## The distance to the site's neighbours, change in volume per atom and density of states near the Fermi level of point defects in crystals that contain iridium

The following table gives calculated values for 12 point defects in crystals that contain iridium: the distance to the site's neighbours, change in volume per atom and density of states near the Fermi level, obtained with PBEsol in the unnamed plane-wave code.

\begin{tabular}{lrrrrr}
\hline
crystal & crystal structure & defect & mean distance to neighbours (Å) & change in volume (\%) & DOS within 0.4 eV of the Fermi level (states/eV per atom) \\
\hline
TiIrO4 & Cmmm & 12.5\% N & 1.964 & 0.84 & 0.288 \\
ThIr3B2 & P6/mmm & Ru-doped, cell of 36 atoms & 2.241 & -0.23 & 0.403 \\
SrCaIr3O8 & R3m & Cl-doped, cell of 26 atoms & 2.350 & 5.54 & 0.444 \\
TaCo4Ir & F-43m & Rh-doped, cell of 24 atoms & 2.399 & 1.48 & 1.371 \\
LaIrSi3 & I4mm & Ag-doped, cell of 25 atoms & 2.508 & 1.14 & 0.335 \\
ThIrSi3 & I4mm & 6.67\% Ga, −2\% biaxial strain in the (001) plane & 2.555 & 0.52 & 0.398 \\
ScIrAs & P-62m & 11.1\% S & 2.599 & -0.07 & 0.439 \\
Al3Ir & P6\_3/mmc & 4.17\% Ga & 2.756 & 0.07 & 0.225 \\
Ir5Sn7 & I4mm & Bi-doped, cell of 36 atoms & 2.760 & 0.59 & 0.365 \\
PaIr3 & P4/mmm & Ag-doped, +2.4\% biaxial strain in the (001) plane, cell of 32 atoms & 2.905 & -0.01 & 0.557 \\
Zr2PtIr3Si4 & P-4m2 & Hf-doped, cell of 30 atoms & 3.098 & -0.15 & 0.377 \\
LaIr3Ge2 & P6/mmm & Lu-doped, cell of 36 atoms & 3.358 & -0.70 & 0.339 \\
\hline
\end{tabular}

The density of states near the Fermi level ranges from 0.225 states/eV per atom for Al3Ir with 4.17% Ga to 1.371 states/eV per atom for Rh-doped TaCo4Ir. In this table, the density of states near the Fermi level and the change in volume per atom show no clear relation to each other.